**Data brief: density and mean nearest-neighbour distance of crystals of two elements**

This brief records the density and mean nearest-neighbour distance calculated for 11 crystals of two elements. All values came from PBE calculations run in VASP 6.6.1. Volumes from PBE tend to be somewhat larger than measured ones, which makes the computed densities slightly low.

```
crystal,structure,density (g/cm³),mean nearest-neighbour distance (Å)
CrB2,P6_3/mmc,5.190,1.86
SnO2,P4_2/nmc,7.007,2.05
Ru4N,Pm-3m,10.962,2.16
Si3Ge5,Cm,4.156,2.41
AlCo,C2/m,5.901,2.43
PtSi,Pnma,12.057,2.44
Cu3Ge,P-6m2,8.074,2.59
TaSn,P-3m1,10.040,2.78
TbP,rock salt,6.824,2.85
Au5Hg,P3m1,17.504,2.92
CaMg,CsCl type,1.713,3.43
```

Sorting by the mean nearest-neighbour distance did not bring the density into any clear order here. The mean nearest-neighbour distance hardly differed between Si3Ge5 (2.41 Å) and PtSi (2.44 Å), while the density did: 4.156 g/cm³ against 12.057 g/cm³. Across the table, the mean nearest-neighbour distance ranged from 1.86 Å for CrB2 to 3.43 Å for CaMg.